So we have 6 crystals of space group C2/m. For each, the table shows the band gap and electronic permittivity, calculated with r2SCAN+D4. The code was the unnamed code. The geometries here were relaxed with r2SCAN first. These calculations used them as they were.

| crystal | band gap (eV) | electronic relative permittivity |
|---|---|---|
| MgZn4O5 | 2.1 | 4.34 |
| Ba2Ag2O3 | 2.1 | 4.24 |
| Ba2Cu2O3 | 2.2 | 4.21 |
| Mg5Zn2O7 | 3.7 | 3.43 |
| Lu2O3 | 4.4 | 4.15 |
| Al2O3 | 5.6 | 3.00 |

Put the band gap next to the electronic permittivity. Mostly, when one goes up, the other goes down. But look at Lu2O3 and Mg5Zn2O7. Lu2O3 has the larger band gap, 4.4 eV against 3.7 eV. Yet its electronic permittivity is higher: 4.15 against 3.43. The electronic permittivity runs from 3.00 for Al2O3 up to 4.34 for MgZn4O5.